## Distance to the site's neighbours, substitution energy and change in volume per atom of phosphorus-doped crystals

For 10 phosphorus-doped crystals, distance to the site's neighbours, substitution energy and change in volume per atom as calculated with SevenNet-0+D3(BJ) using SevenNet 0.13.0.

| crystal | crystal structure | defect | mean distance to neighbours (Å) | substitution energy (eV) | change in volume (%) |
|---|---|---|---|---|---|
| WTeSe | P6_3mc | P-doped, cell of 24 atoms | 2.4276 | 0.53 | -1.203 |
| W4Se5S3 | Cm | P-doped, cell of 24 atoms | 2.4439 | 1.00 | 0.364 |
| WMoTe2S2 | P3m1 | P-doped, cell of 36 atoms | 2.4689 | -0.15 | -1.651 |
| Sn2SeS3 | Pmc2_1 | P-doped, cell of 24 atoms | 2.5981 | 1.06 | -1.941 |
| InGaZnO4 | R3m | P-doped, cell of 28 atoms | 2.3675 | 5.50 | 4.595 |
| LiNbO2 | P6_3/mmc | P-doped, cell of 32 atoms | 2.2794 | 4.68 | 1.372 |
| MgZn3O4 | P3m1 | P-doped, cell of 32 atoms | 2.2369 | 4.34 | 3.337 |
| Sb2TeSe2 | R3m | P-doped, cell of 35 atoms | 2.8589 | 0.82 | -1.048 |
| In4TeSe2S | P3m1 | P-doped, cell of 32 atoms | 2.5084 | 0.79 | -1.406 |
| HfS2 | CdI2 type | P-doped, cell of 27 atoms | 2.5567 | 2.06 | -0.264 |

Mostly, a crystal with a larger change in volume per atom also has a higher substitution energy. For P-doped WTeSe the change in volume per atom is larger than for P-doped Sn2SeS3 (-1.203 %, -1.941 %), but the substitution energy is lower (0.53 eV, 1.06 eV). Change in volume per atom is largest for P-doped InGaZnO4 (4.595 %) and smallest for P-doped Sn2SeS3 (-1.941 %).